Computed band gaps, crystals that contain phosphorus

The table below gives calculated band gaps for 11 crystals that contain phosphorus, obtained with revPBE as implemented in SIESTA 5.4.2. Before these calculations, all geometries had been optimised using PBEsol. Unlike the other columns, the mean atomic mass comes straight from the composition and involves no calculation of the crystal.

```
crystal,mean atomic mass (u),band gap (eV)
AlGa2P3 (Cmc2_1),43.2,1.701
Al2GaP3 (Cc),36.1,1.673
Ga6AsP5 (P-4m2),54.0,1.592
Si2P2O (Cmc2_1),26.8,1.374
ZnBeGeSnP4 (I-4),48.7,1.184
AlB2AsP2 (Imm2),30.9,0.283
Ta2AsP (Pc),116.9,0.000
WP (WC type),107.4,0.000
Ta2BP (R-3m),100.9,0.000
SrZrNi4P4 (C2/m),53.8,0.000
SrSnP (P4/nmm),79.1,0.000
```

Crystals with a larger band gap generally have a lower mean atomic mass, although the pattern is not without exceptions. One counter-example is AlGa2P3, whose band gap of 1.701 eV is larger than the 1.374 eV of Si2P2O. Even so, its mean atomic mass is higher, at 43.2 u compared with 26.8 u.

Ga6AsP5 is a further exception: its band gap of 1.592 eV is larger than the 0.283 eV of AlB2AsP2, yet its mean atomic mass of 54.0 u is higher than that of AlB2AsP2 (30.9 u). Averaged over the 3 entries that contain gallium, the band gap is 1.655 eV, compared with 0.355 eV for the rest.